The table below collects the calculated distance to the site's neighbours and maximum gap near the Fermi level of 17 zinc-doped crystals, obtained with PBEsol in the unnamed code.

```
crystal      crystal structure                                                               defect  mean distance to neighbours (Å)  max. gap near the Fermi level (eV)
CdCuAgSiSe4                I-4                                           Zn-doped, cell of 32 atoms                            2.523                                0.23
Al6Ge5                    R-3c                                           Zn-doped, cell of 44 atoms                            2.576                                0.30
Ga3InCu4O8                P2/m                                           Zn-doped, cell of 32 atoms                            1.901                                0.31
TlS                     I4/mcm                                           Zn-doped, cell of 32 atoms                            3.197                                0.44
BP                    wurtzite                                           Zn-doped, cell of 72 atoms                            2.176                                0.61
GaIn2P3                   Imm2                                           Zn-doped, cell of 30 atoms                            2.361                                0.86
GaInP2                  Pmn2_1                                           Zn-doped, cell of 32 atoms                            2.356                                1.02
LiO                   P6_3/mmc                                           Zn-doped, cell of 72 atoms                            2.101                                1.32
AlIn3Se4                     –                                    Zn-doped, sheet, cell of 24 atoms                            2.508                                1.55
In2Si2O7                 Fd-3m                                           Zn-doped, cell of 44 atoms                            1.918                                2.03
CdCN2                     R-3m                                           Zn-doped, cell of 32 atoms                            2.208                                2.08
Li2ScInO4                I-4m2                                           Zn-doped, cell of 32 atoms                            2.122                                2.34
Al4Bi2O9                  Pbam                                           Zn-doped, cell of 30 atoms                            2.047                                2.58
GeO2                    P3_121                                           Zn-doped, cell of 27 atoms                            1.866                                2.81
MgI2                         –                                    Zn-doped, sheet, cell of 36 atoms                            2.839                                2.82
LiCl                      Immm  Zn-doped, +1.5% biaxial strain in the (110) plane, cell of 54 atoms                            2.679                                3.59
CaF2                  fluorite                                           Zn-doped, cell of 24 atoms                            2.284                                6.30
```

At the top of the range in maximum gap near the Fermi level stands Zn-doped CaF2 with 6.30 eV, while Zn-doped CdCuAgSiSe4, with 0.23 eV, sits at the bottom. Judging from this table, the distance to the site's neighbours says little about the maximum gap near the Fermi level. Zn-doped Ga3InCu4O8 and Zn-doped GeO2 have nearly the same distance to the site's neighbours (1.901 Å and 1.866 Å) but clearly different maximum gaps near the Fermi level (0.31 eV and 2.81 eV).